## Computed longitudinal speed of sound, density and elastic constant C11 across crystals that contain cadmium

For 9 crystals that contain cadmium, the table gives longitudinal speed of sound, density and elastic constant C11. The values come from PET-OMat-S calculations that I run in UPET.

| crystal | structure | longitudinal speed of sound (km/s) | density (g/cm³) | C11 (GPa) |
|---|---|---|---|---|
| K2CdCl4 | I4/mmm | 3.47 | 2.5 | 37.1 |
| MnCdAsCl | R3m | 3.21 | 4.2 | 46.7 |
| Cd5Se2S3 | I-4m2 | 3.83 | 4.9 | 77.4 |
| Be4CdTe5 | I-4m2 | 4.17 | 5.2 | 94.3 |
| MnCd4Te4Se | R3m | 3.21 | 5.3 | 59.0 |
| CdSnAs2 | I-42d | 3.56 | 5.3 | 57.2 |
| ZnCdTe2 | R3m | 3.28 | 5.5 | 60.7 |
| Cd5Hg2TeS6 | R3m | 3.54 | 5.5 | 72.3 |
| Cd3SeS2 | P-3m1 | 4.24 | 6.1 | 109.0 |

Crystals with a higher longitudinal speed of sound mostly have a higher elastic constant C11 as well, though not without exception. Compare K2CdCl4 with MnCd4Te4Se. The longitudinal speed of sound is 3.47 km/s for K2CdCl4 and 3.21 km/s for MnCd4Te4Se. The elastic constant C11 is 37.1 GPa and 59.0 GPa. So K2CdCl4 has the higher longitudinal speed of sound and yet the lower elastic constant C11.